The table lists the lattice parameter a and Fermi velocity of 9 crystals with the fcc structure. All values were calculated with vdW-DF in SIESTA 5.4.2.

```
crystal   a (Å)  mean Fermi velocity (×10⁵ m/s)
Ca       5.4938                            3.98
Ta       4.2459                            5.57
Ti       4.1479                            3.32
Al       4.0877                           14.46
W        4.0683                            4.63
Pt       4.0368                            3.53
Pd       4.0211                            2.29
Cu       3.6855                           11.35
Co       3.5712                            3.61
```

Knowing the Fermi velocity of a crystal in this table does not help predict its lattice parameter a. Of all crystals listed, Al has the highest Fermi velocity (14.46 ×10⁵ m/s). Pd has the lowest Fermi velocity (2.29 ×10⁵ m/s).